### Calculated maximum shift of a host atom and outward shift of the neighbours of point defects in crystals that contain lanthanum

The table below holds the maximum shift of a host atom and outward shift of the neighbours of 18 point defects in crystals that contain lanthanum, obtained from SevenNet-0 calculations performed in SevenNet.

```
crystal     crystal structure                                             defect  max. shift of a host atom (Å)  mean outward shift of neighbours (Å)
LaBeSbO                P4/nmm                       La vacancy, cell of 31 atoms                          0.288                                  0.28
LaYNb2O8                   C2          O vacancy (site 3 of 4), cell of 23 atoms                          0.275                                  0.18
La3YO6                   P3m1          O vacancy (site 5 of 6), cell of 29 atoms                          0.292                                  0.17
LaAs                rock salt                       As vacancy, cell of 31 atoms                          0.129                                  0.13
LaScO3                   Pnma                       Sc vacancy, cell of 39 atoms                          0.270                                  0.13
BaLaAl2Si2             P6/mmm                       Si vacancy, cell of 35 atoms                          0.128                                  0.13
LaPd5                  P6/mmm  La-on-Pd antisite (6-fold site), cell of 36 atoms                          0.378                                  0.12
La2O3                   P-3m1          O vacancy (4-fold site), cell of 29 atoms                          0.178                                  0.10
SrLa2Se2S2                 Cc                       Sr vacancy, cell of 27 atoms                          0.188                                  0.08
LaSi                     Pnma                       La vacancy, cell of 31 atoms                          0.153                                  0.07
RbLaS2                   R-3m                       Rb vacancy, cell of 27 atoms                          0.095                                  0.05
LaPtSb           half-Heusler                       La vacancy, cell of 23 atoms                          0.071                                  0.02
LaYAl2O6                  R32          O vacancy (5-fold site), cell of 39 atoms                          0.357                                  0.01
La2ScAlO6                 R-3                        O vacancy, cell of 29 atoms                          0.281                                  0.00
La2CuAgSb4              P-4m2  Ag-on-Sb antisite (site 2 of 3), cell of 32 atoms                          0.168                                 -0.03
LaIn3              Cu3Au type                       La vacancy, cell of 31 atoms                          0.108                                 -0.11
LaYO3                    P3m1          O vacancy (site 3 of 9), cell of 44 atoms                          0.511                                 -0.16
BaLaGaO4                 I4mm         O vacancy (next to 1 Ga), cell of 34 atoms                          0.932                                 -0.93
```

Across these crystals, the maximum shift of a host atom does not follow the outward shift of the neighbours in any evident way. Among these crystals, the maximum shift of a host atom of the O vacancy in BaLaGaO4 is largest, at 0.932 Å. That of the La vacancy in LaPtSb is smallest, at 0.071 Å. The mean maximum shift of a host atom is 0.376 Å among the 9 crystals that contain oxygen and 0.158 Å among the others.